**Band gap and mean nearest-neighbour distance of crystals of two elements: calculated values**

We calculated the band gap and mean nearest-neighbour distance of 12 crystals of two elements using rev-vdW-DF2 as implemented in Quantum ESPRESSO 7.5. The table below collects the values. The average atomic mass came from the formula alone, not from the calculations.

| crystal | structure | mean atomic mass (u) | band gap (eV) | mean nearest-neighbour distance (Å) |
|---|---|---|---|---|
| HBr | Cmc2_1 | 40 | 4.46 | 1.4779 |
| BAs | zinc blende | 43 | 1.21 | 2.0834 |
| NbN | WC type | 53 | 0.00 | 2.2305 |
| InN | zinc blende | 64 | 0.00 | 2.1695 |
| NiSe | P4/nmm | 69 | 0.00 | 2.3596 |
| HfCl3 | P-31m | 71 | 0.00 | 2.5144 |
| AuO2 | R-3m | 76 | 0.00 | 2.1190 |
| AlTe | C2/m | 77 | 1.43 | 2.6188 |
| GaSb | rock salt | 96 | 0.00 | 2.8845 |
| Cs2S | rutile | 99 | 0.74 | 3.3841 |
| SnTe | rock salt | 123 | 0.00 | 3.1910 |
| HgSe | zinc blende | 140 | 0.00 | 2.6933 |

The mean nearest-neighbour distance and the mean atomic mass tended to go up together in this table. Not every pair followed this tendency. NbN had the larger mean nearest-neighbour distance (2.2305 Å against 2.1190 Å for AuO2), yet its mean atomic mass was lower: 53 u against 76 u. The comparison of Cs2S with HgSe turned up a further case. The mean nearest-neighbour distance of Cs2S was larger (3.3841 Å versus 2.6933 Å), and yet the mean atomic mass of Cs2S was lower (99 u versus 140 u). No crystal in the table exceeded the mean nearest-neighbour distance of Cs2S, which came to 3.3841 Å, and none fell below the 1.4779 Å of HBr.